Let's look at 9 crystals with the half-Heusler structure that contain antimony. We use VASP with AM05 to calculate their lattice parameter a and maximum zone-centre phonon frequency without LO shift, and the table sums them up.

```
crystal	a (Å)	max. phonon at Γ, no LO shift (cm⁻¹)
MgAuSb	6.45	198.20
MgInSb	7.02	146.10
MnPtSb	6.13	180.76
ScPtSb	6.31	228.81
MgCuSb	6.17	218.25
MgAgSb	6.47	180.18
MnNiSb	5.81	242.99
FeNiSb	5.75	239.98
PtReSb	6.14	159.91
```

If we scan the maximum zone-centre phonon frequency without LO shift column, MnNiSb comes out on top and MgInSb ends up at the bottom. The table shows a clear tendency. Crystals whose lattice parameter a is larger mostly have a maximum zone-centre phonon frequency without LO shift that is lower.

Take MgAuSb and PtReSb. The lattice parameter a of MgAuSb is larger, 6.45 Å against 6.14 Å, but its maximum zone-centre phonon frequency without LO shift, 198.20 cm⁻¹, is higher than that of PtReSb, 159.91 cm⁻¹. With 6.17 Å for MgCuSb and 6.14 Å for PtReSb, the lattice parameter a barely differs, yet we get 218.25 cm⁻¹ and 159.91 cm⁻¹ for the maximum zone-centre phonon frequency without LO shift.